Band gap and volume per atom of crystals of space group Cm that contain arsenic

This table covers band gap and volume per atom for 14 crystals of space group Cm that contain arsenic. The numbers come from calculations. They were run in the unnamed plane-wave code with PBEsol.

| crystal | band gap (eV) | volume per atom (Å³) |
|---|---|---|
| Al6AsN5 | 0.0 | 12.0 |
| Co2SbAs | 0.0 | 14.7 |
| Ta2Mo2AsP3 | 0.0 | 15.2 |
| AlBAs2 | 0.5 | 17.8 |
| AlGa3AsP3 | 1.4 | 20.8 |
| Ga5InAsP5 | 0.4 | 21.5 |
| Al2GaAs2P | 1.3 | 21.9 |
| In6Sb2As3P | 0.0 | 24.4 |
| Ga7Sb4As3 | 0.0 | 25.9 |
| Al7Sb4As3 | 0.8 | 26.3 |
| Ga5Sb4As | 0.0 | 27.4 |
| Al5Ga6InSb9As3 | 0.2 | 27.7 |
| In3SbAsP | 0.0 | 29.2 |
| In7Sb4As3 | 0.0 | 31.7 |

In this set, the band gap does not follow the volume per atom in any clear way.

These calculations do not show whether every crystal here can be made. Some exist only on paper.